What follows are the calculated minimum direct gap and electron affinity of 7 films that contain fluorine. The method was PBEsol, and the program was CP2K. Before these calculations, the structures had already been relaxed with r2SCAN.

| crystal | crystal structure | film | minimum direct gap (eV) | electron affinity (eV) |
|---|---|---|---|---|
| BaCdSbF(100) | P4/nmm | 6.8 Å | 0.44 | 2.770 |
| BaCdAsF(100) | P4/nmm | 8.8 Å | 0.90 | 2.592 |
| Ca2SF2(11-20) | P-3m1 | 9.7 Å | 3.07 | 1.590 |
| SrF2(111) | fluorite | 9.9 Å | 6.59 | 1.314 |
| BaClF(100) | P4/nmm | 6.5 Å | 4.62 | 1.139 |
| RbSrCO3F(11-20) | P-6m2 | 10.5 Å | 3.64 | 1.574 |
| CsKF2(110) | P4/mmm | 8.6 Å | 4.55 | 0.679 |

There is a clear tendency here. The minimum direct gap is usually smaller when the electron affinity is larger. The tendency does not hold for SrF2(111) and CsKF2(110). Of the two, SrF2(111) has the larger electron affinity, at 1.314 eV compared with 0.679 eV. But its minimum direct gap of 6.59 eV is larger than the 4.55 eV of CsKF2(110). BaCdSbF(100) has the largest electron affinity in the table. The smallest belongs to CsKF2(110).